**Point defects in crystals that contain titanium and their calculated outward shift of the neighbours and density of states near the Fermi level**

r2SCAN+D3(BJ)-ATM calculations with the unnamed code were performed for 9 point defects in crystals that contain titanium, and the resulting outward shift of the neighbours and density of states near the Fermi level are given in the table.

| crystal | crystal structure | defect | mean outward shift of neighbours (Å) | DOS within 0.4 eV of the Fermi level (states/eV per atom) |
|---|---|---|---|---|
| TiMoSi2C4 | P3m1 | C-on-Si antisite (site 2 of 2), cell of 32 atoms | -0.200 | 0.335 |
| TiReSi | P-62m | Si vacancy (6-fold site), cell of 26 atoms | -0.075 | 0.523 |
| Ti5Ge3N | P6_3/mcm | N-on-Ge antisite, cell of 36 atoms | -0.064 | 0.559 |
| Ti6Ga2C | P4/mmm | Ti vacancy (12-fold site), cell of 35 atoms | -0.030 | 0.895 |
| Zr2HfTiSi4 | Pm | Si vacancy (site 1 of 4), cell of 31 atoms | -0.014 | 0.437 |
| Ti3WC4 | R-3m | W-on-Ti antisite (site 2 of 2), cell of 32 atoms | -0.009 | 0.297 |
| Zr3Ti3SiGe2 | P-62m | Ge vacancy, cell of 26 atoms | 0.011 | 0.661 |
| ZrTi4N5 | R-3m | Zr vacancy, cell of 39 atoms | 0.035 | 0.369 |
| Ti3VSi2C2 | P3m1 | Ti vacancy (site 2 of 3), cell of 31 atoms | 0.064 | 0.443 |

The outward shifts of the neighbours range from -0.200 Å for the C-on-Si antisite in TiMoSi2C4 to 0.064 Å for the Ti vacancy in Ti3VSi2C2. A clear connection between density of states near the Fermi level and outward shift of the neighbours cannot be established from these data.